# Calculated minimum direct gaps of crystals of two elements

We calculated the minimum direct gaps of 9 crystals of two elements with r2SCAN, using the unnamed code, and the results are given below. All structures had first been relaxed with PBEsol. The mean atomic mass followed directly from the chemical formula.

```
crystal          minimum direct gap (eV)  mean atomic mass (u)
Si3Sn2 (Cm)                        0.513                  64.3
ZrSe2 (P2_1/c)                     0.858                  83.1
SiGe (C2/c)                        0.885                  50.4
CdSe (wurtzite)                    1.165                  95.7
InSe (Pnnm)                        1.506                  96.9
Ga2O3 (Cmcm)                       2.254                  37.5
Y2O3 (R-3c)                        5.235                  45.2
SiO2 (Pna2_1)                      6.373                  20.0
SiO2 (P6_222)                      6.420                  20.0
```

On the whole, the mean atomic mass fell as the minimum direct gap rose, though not in every case. A counterexample was InSe compared with Si3Sn2. Its minimum direct gap of 1.506 eV exceeded the 0.513 eV of Si3Sn2, but its mean atomic mass of 96.9 u was higher than the 64.3 u of Si3Sn2. Of all entries, the minimum direct gap was largest for SiO2 (P6_222) (6.420 eV) and smallest for Si3Sn2 (0.513 eV). For the crystals that contain oxygen, 4 in all, the mean minimum direct gap came to 5.071 eV. The others averaged 0.985 eV.